The table below gives the distance to the site's neighbours, maximum gap near the Fermi level and change in volume per atom of 11 point defects in crystals that contain tin. All values were calculated with rVV10 in the unnamed code.

```json
[
  {"crystal": "Ga2SnI6", "crystal structure": "R3", "defect": "In-doped, cell of 36 atoms", "mean distance to neighbours (Å)": 3.26, "max. gap near the Fermi level (eV)": 1.209, "change in volume (%)": -0.347},
  {"crystal": "GeSnBi4Te8", "crystal structure": "C2/m", "defect": "Br-doped, cell of 28 atoms", "mean distance to neighbours (Å)": 3.15, "max. gap near the Fermi level (eV)": 0.464, "change in volume (%)": 0.197},
  {"crystal": "GeSnI2Br2", "crystal structure": "P2/m", "defect": "Sb-doped, cell of 24 atoms", "mean distance to neighbours (Å)": 3.08, "max. gap near the Fermi level (eV)": 1.425, "change in volume (%)": 0.369},
  {"crystal": "SnPbSeS", "crystal structure": "Pmc2_1", "defect": "12.5% Sb", "mean distance to neighbours (Å)": 3.02, "max. gap near the Fermi level (eV)": 0.528, "change in volume (%)": -0.558},
  {"crystal": "Ge2SnPbSe4", "crystal structure": "Pm", "defect": "Ga-doped, +2.25% biaxial strain in the (001) plane, cell of 32 atoms", "mean distance to neighbours (Å)": 2.79, "max. gap near the Fermi level (eV)": 0.757, "change in volume (%)": -0.136},
  {"crystal": "SnS2", "crystal structure": "CdI2 type", "defect": "Ca-doped, cell of 27 atoms", "mean distance to neighbours (Å)": 2.77, "max. gap near the Fermi level (eV)": 0.494, "change in volume (%)": -1.123},
  {"crystal": "Sn2AsPCl2", "crystal structure": "Pm", "defect": "12.5% S", "mean distance to neighbours (Å)": 2.59, "max. gap near the Fermi level (eV)": 1.173, "change in volume (%)": 0.257},
  {"crystal": "Sn2SeS", "crystal structure": "Pmn2_1", "defect": "6.25% Al", "mean distance to neighbours (Å)": 2.53, "max. gap near the Fermi level (eV)": 0.587, "change in volume (%)": -1.789},
  {"crystal": "SnSb2Te2Se2", "crystal structure": "R3m", "defect": "Al-doped, cell of 28 atoms", "mean distance to neighbours (Å)": 2.45, "max. gap near the Fermi level (eV)": 0.314, "change in volume (%)": -0.605},
  {"crystal": "HfSnSe2S2", "crystal structure": "P3m1", "defect": "F-doped, cell of 24 atoms", "mean distance to neighbours (Å)": 2.38, "max. gap near the Fermi level (eV)": 0.573, "change in volume (%)": -1.703},
  {"crystal": "Sn3F8", "crystal structure": "P2_1/c", "defect": "Ge-doped, cell of 44 atoms", "mean distance to neighbours (Å)": 1.85, "max. gap near the Fermi level (eV)": 3.154, "change in volume (%)": -1.395}
]
```

As a rule, the change in volume per atom is larger where the distance to the site's neighbours is larger, though the rule is not strict. The tendency does not hold for In-doped Ga2SnI6 and Sn2AsPCl2 with 12.5% S. With 3.26 Å against 2.59 Å, In-doped Ga2SnI6 has the larger distance to the site's neighbours, but with -0.347 % against 0.257 %, its change in volume per atom is smaller. Sn2SeS with 6.25% Al and Ge-doped Sn3F8 form a further exception. Of the two, Sn2SeS with 6.25% Al has the larger distance to the site's neighbours, 2.53 Å versus 1.85 Å for Ge-doped Sn3F8. Its change in volume per atom, however, is smaller: -1.789 % for Sn2SeS with 6.25% Al and -1.395 % for Ge-doped Sn3F8. The mean change in volume per atom is -1.293 % for the 4 crystals that contain sulfur and -0.237 % for all others. The largest change in volume per atom in the table belongs to Sb-doped GeSnI2Br2, at 0.369 %. The smallest belongs to Sn2SeS with 6.25% Al, at -1.789 %.